We calculated the in-plane Young's modulus and mean nearest-neighbour distance for 8 single layers and collected the results in the table below. The method was PBE, and the program was VASP 6.6.1.

| crystal | in-plane Young's modulus (N/m) | mean nearest-neighbour distance (Å) |
|---|---|---|
| Si7C | 84.70 | 2.022 |
| SnS2 | 65.27 | 2.598 |
| MoTeS | 100.33 | 2.532 |
| B4P3N | 152.26 | 1.650 |
| BiSbTeSe2 | 55.29 | 2.925 |
| BiSbI6 | 10.02 | 3.067 |
| InBiTeSe2 | 36.53 | 2.873 |
| MoS2 | 124.60 | 2.411 |

Of all the crystals, BiSbI6 had the largest mean nearest-neighbour distance (3.067 Å), while B4P3N had the smallest (1.650 Å). The in-plane Young's modulus and the mean nearest-neighbour distance tended to move in opposite directions. Crystals whose in-plane Young's modulus was higher mostly had a mean nearest-neighbour distance that was smaller. Not all crystals followed this. Compared with Si7C, MoTeS had a higher in-plane Young's modulus, 100.33 N/m against 84.70 N/m, and still a larger mean nearest-neighbour distance, 2.532 Å against 2.022 Å.